Worked example: longitudinal speed of sound, bulk modulus and transverse speed of sound of crystals that contain carbon

Below you will find 12 crystals that contain carbon, together with their longitudinal speed of sound, bulk modulus and transverse speed of sound. These numbers were calculated using VASP 6.6.1 and PBEsol.

| crystal | structure | longitudinal speed of sound (km/s) | bulk modulus (GPa) | transverse speed of sound (km/s) |
|---|---|---|---|---|
| CdSe3C | R-3c | 3.5 | 45.9 | 1.664 |
| WC | wurtzite | 5.3 | 281.6 | 2.184 |
| W3SiC4 | P-43m | 5.7 | 258.1 | 2.573 |
| ZnNi3C | Pm-3m | 6.2 | 219.7 | 2.876 |
| NbGaC2 | P6_3mc | 6.4 | 158.4 | 3.166 |
| Nb4Al2CN | P-3m1 | 6.8 | 179.9 | 3.861 |
| Zn3Si2GeC3S3 | P31m | 7.3 | 130.2 | 4.272 |
| MoSiC2 | P6_3mc | 8.2 | 223.6 | 4.378 |
| Nb3CN2 | Amm2 | 8.1 | 291.4 | 4.590 |
| V6CN2 | P-31m | 8.7 | 281.0 | 4.777 |
| WMo2C3 | P-6m2 | 8.1 | 384.6 | 4.893 |
| Si7C | Pmm2 | 8.8 | 105.8 | 5.174 |

As a rule, crystals with a higher longitudinal speed of sound also have a higher transverse speed of sound, though there are exceptions. Compared with WMo2C3, MoSiC2 has the higher longitudinal speed of sound (8.2 km/s against 8.1 km/s), yet its transverse speed of sound of 4.378 km/s is lower than the 4.893 km/s of WMo2C3. Of the crystals in the table, Si7C has the highest transverse speed of sound, at 5.174 km/s, and CdSe3C has the lowest, at 1.664 km/s.